Outward shift of the neighbours and defect formation energy of selected point defects in crystals that contain nickel

Here are outward shift of the neighbours and defect formation energy of 9 point defects in crystals that contain nickel. Every number comes from a PBEsol calculation in VASP 6.6.1.

```
crystal      crystal structure                                                defect  mean outward shift of neighbours (Å)  defect formation energy (eV)
Al4NiCuW2               P4/mmm                   Ni-on-Cu antisite, cell of 32 atoms                                 −0.01                         −0.42
CoNi3                   I4/mmm     Co-on-Ni antisite (site 1 of 2), cell of 32 atoms                                 −0.01                          0.01
KIn9Ni2                 P6/mmm  In vacancy (next to 8 In and 2 Ni), cell of 23 atoms                                 −0.06                          0.58
HfCoNiSi2                I-4m2                          Co vacancy, cell of 24 atoms                                 −0.19                          1.16
NiB                       Cmcm                          Ni vacancy, cell of 23 atoms                                 −0.01                          1.33
Ti2CoNi3Si6               Amm2            Ni vacancy (site 1 of 2), cell of 23 atoms                                 −0.07                          2.14
NbNiSi            half-Heusler                   Nb-on-Ni antisite, cell of 24 atoms                                  0.09                          2.56
ZrNi2              cubic Laves                          Ni vacancy, cell of 23 atoms                                 −0.03                          2.57
Sc2Ni2SnTe                 R3m            Sc vacancy (site 1 of 2), cell of 23 atoms                                 −0.02                          3.29
```

I see no consistent connection between outward shift of the neighbours and defect formation energy in these data. Defect formation energy ranges from −0.42 eV for the Ni-on-Cu antisite in Al4NiCuW2 to 3.29 eV for the Sc vacancy in Sc2Ni2SnTe.

All defects are neutral. Energies refer to atoms exchanged with the pure elements.